# Computed minimum direct gap and volume per atom for crystals of space group Pm that contain sulfur

Using r2SCAN+D3(BJ) as implemented in VASP, we computed the minimum direct gap and volume per atom of 11 crystals of space group Pm that contain sulfur. The table below summarizes these values.

```
crystal     minimum direct gap (eV)  volume per atom (Å³)
Ga4In4Se7S                    0.945                26.600
GaIn3S4                       1.315                25.026
GeSnSe3S                      0.573                23.703
HfPtSe2S2                     0.974                21.797
Mo4Te3SeS4                    1.166                21.446
WMoSe3S                       1.389                19.870
MoSeS                         1.250                19.177
W4Se3S5                       1.500                18.975
Mo2SeS3                       1.670                18.464
W3MoSeS7                      1.710                18.283
W2Mo2SeS7                     1.530                18.250
```

- Among these crystals, W3MoSeS7 has the largest minimum direct gap at 1.710 eV, while GeSnSe3S has the smallest at 0.573 eV.
- As a rule, though not without exceptions, a larger minimum direct gap goes along with a smaller volume per atom in this set.
- Compare GaIn3S4 with HfPtSe2S2. The minimum direct gap is larger for GaIn3S4 (1.315 eV against 0.974 eV), but the volume per atom of GaIn3S4 is larger (25.026 Å³ against 21.797 Å³).